Densities in crystals of two elements

The densities of 11 crystals of two elements were calculated with PBE in the unnamed plane-wave code and are tabulated below. Mean atomic masses derive from the formulas, not from the calculations.

| crystal | density (g/cm³) | mean atomic mass (u) |
|---|---|---|
| Hg2Pb (Pn-3m) | 6.73 | 203 |
| PdGe (rock salt) | 8.39 | 90 |
| RbBr2 (fluorite) | 3.09 | 82 |
| GaAs (zinc blende) | 5.06 | 72 |
| Mn3Sn (Fm-3m) | 8.16 | 71 |
| Sc3Cu (Fm-3m) | 4.01 | 50 |
| ZnO (P6_122) | 3.56 | 41 |
| K3Cl2 (R-3c) | 1.51 | 38 |
| LiCl (I4/mcm) | 1.56 | 21 |
| Mg2F3 (R-3m) | 2.34 | 21 |
| MoH6 (P-3m1) | 2.11 | 15 |

Of the crystals listed, PdGe has the highest density (8.39 g/cm³) and K3Cl2 the lowest density (1.51 g/cm³). Crystals with a higher density generally have a higher mean atomic mass. Mn3Sn departs from this: its density is higher than that of RbBr2 (8.16 g/cm³ against 3.09 g/cm³), yet its mean atomic mass is lower (71 u against 82 u). More room per atom, 44.0 Å³ in RbBr2 against 14.4 Å³ in Mn3Sn, accounts for the lower density of RbBr2, despite its heavier atoms. With PBE, volumes usually come out slightly too large and densities correspondingly slightly too low.